Calculated minimum direct gap, ionisation energy and effective electron mass of sheets that contain selenium

All minimum direct gap, ionisation energy and effective electron mass values in the following table come from PBEsol+D3(BJ) calculations in GPAW. The table covers 6 sheets that contain selenium. Before these calculations, I relaxed the crystal structures with a different method, r2SCAN+D3(BJ).

| crystal | form | minimum direct gap (eV) | ionisation energy (eV) | electron mass (mₑ) |
|---|---|---|---|---|
| SnSe2 | 4 layers | 0.92 | 5.99 | 0.3 |
| GeAsSe | 2 layers | 1.79 | 5.39 | 0.5 |
| InSe | 2 layers | 1.07 | 5.65 | 0.1 |
| AlSe | 4 layers | 2.03 | 4.88 | 0.4 |
| GaSe | 3 layers | 1.33 | 5.33 | 0.1 |
| Bi2Se3 | 2 layers | 0.56 | 5.52 | 0.1 |

I see a tendency for minimum direct gap and ionisation energy to move in opposite directions, with some exceptions. Among the exceptions I count SnSe2 and Bi2Se3. Here the crystal with the larger minimum direct gap, SnSe2 (0.92 eV against 0.56 eV), has the higher ionisation energy (5.99 eV against 5.52 eV). The ionisation energy ranges from 4.88 eV for AlSe up to 5.99 eV for SnSe2.